**Calculated change in volume per atom, distance to the site's neighbours and density of states near the Fermi level for sulfur-doped crystals**

Here we collect 19 sulfur-doped crystals and list their change in volume per atom, distance to the site's neighbours and density of states near the Fermi level. All values were calculated with r2SCAN, using VASP 6.6.1.

| crystal | crystal structure | defect | change in volume (%) | mean distance to neighbours (Å) | DOS within 0.4 eV of the Fermi level (states/eV per atom) |
|---|---|---|---|---|---|
| HfB2 | P6/mmm | S-doped, cell of 54 atoms | 1.1 | 1.99 | 0.169 |
| YB2 | P6/mmm | S-doped, cell of 24 atoms | 1.6 | 2.14 | 0.264 |
| Re2C | P6_3/mmc | S-doped, cell of 24 atoms | 2.8 | 2.27 | 0.264 |
| VC | rock salt | S-doped, cell of 32 atoms | 3.6 | 2.31 | 0.479 |
| Ti2CN | R-3m | S-doped, cell of 28 atoms | 4.1 | 2.33 | 0.329 |
| TiN | rock salt | S-doped, cell of 32 atoms | 3.8 | 2.34 | 0.409 |
| WMo3C4 | P6_3/mmc | S-doped, cell of 32 atoms | 2.2 | 2.34 | 0.311 |
| Hf4C3N | R-3m | S-doped, cell of 32 atoms | 2.1 | 2.45 | 0.194 |
| Hf2CN | R-3m | S-doped, cell of 28 atoms | 3.3 | 2.47 | 0.228 |
| Hf3CN2 | P-3m1 | S-doped, cell of 24 atoms | 3.9 | 2.47 | 0.243 |
| Zr4O | Pm-3m | S-doped, cell of 35 atoms | 3.0 | 2.47 | 0.742 |
| ZrHf3C2N2 | I4/mmm | S-doped, cell of 32 atoms | 2.9 | 2.47 | 0.213 |
| Zr3HfN4 | Pm-3m | S-doped, cell of 64 atoms | 1.6 | 2.47 | 0.304 |
| Zr3Hf2NbN6 | P2/m | S-doped, cell of 24 atoms | 4.1 | 2.49 | 0.295 |
| HfRuP | P-62m | S-doped, cell of 27 atoms | -0.2 | 2.62 | 0.445 |
| La3AlO | Pm-3m | S-doped, cell of 40 atoms | 3.5 | 2.70 | 0.664 |
| In3As2N | P3m1 | S-doped, cell of 24 atoms | 4.8 | 2.75 | 0.094 |
| In2TeSe | R-3m | S-doped, cell of 28 atoms | -0.7 | 2.89 | 0.460 |
| Rb3As | P6_3/mmc | S-doped, cell of 24 atoms | -0.3 | 3.78 | 0.138 |

The density of states near the Fermi level runs from 0.094 states/eV per atom for S-doped In3As2N up to 0.742 states/eV per atom for S-doped Zr4O. If you look for a link between change in volume per atom and density of states near the Fermi level in these data, you will not find a clear one.